Each of the 8 crystals that contain tantalum in this table has its density, elastic constant C44 and Debye temperature given, calculated with PET-MAD-S 1.6 in UPET 0.3.1.

| crystal | density (g/cm³) | C44 (GPa) | elastic Debye temperature (K) |
|---|---|---|---|
| TaNb2V3N6 (P-6) | 7.92 | 184.4 | 732.2 |
| TaNb2C3 (P-3m1) | 9.89 | 184.0 | 535.6 |
| Ta2N (P-31m) | 15.59 | 146.0 | 378.4 |
| TiTaNbC3 (I4mm) | 9.10 | 131.9 | 646.1 |
| TaAl6W (P4/mmm) | 7.19 | 96.0 | 470.5 |
| Ta2Mo5 (I4/mmm) | 12.24 | 89.1 | 365.0 |
| TaVSi (P3m1) | 9.20 | 79.5 | 260.5 |
| Ta4AlTe4Se4 (F-43m) | 7.84 | 22.2 | 167.1 |

The elastic constant C44 ranges from 22.2 GPa for Ta4AlTe4Se4 up to 184.4 GPa for TaNb2V3N6. Crystals with a higher elastic constant C44 mostly have a higher Debye temperature too. Compare TaNb2C3 and TiTaNbC3. The elastic constant C44 of TaNb2C3 is higher, 184.0 GPa against 131.9 GPa, but its Debye temperature is lower: 535.6 K against 646.1 K. If we group by whether the crystals contain niobium, the 3 that do average 166.8 GPa in elastic constant C44, and the others 86.6 GPa.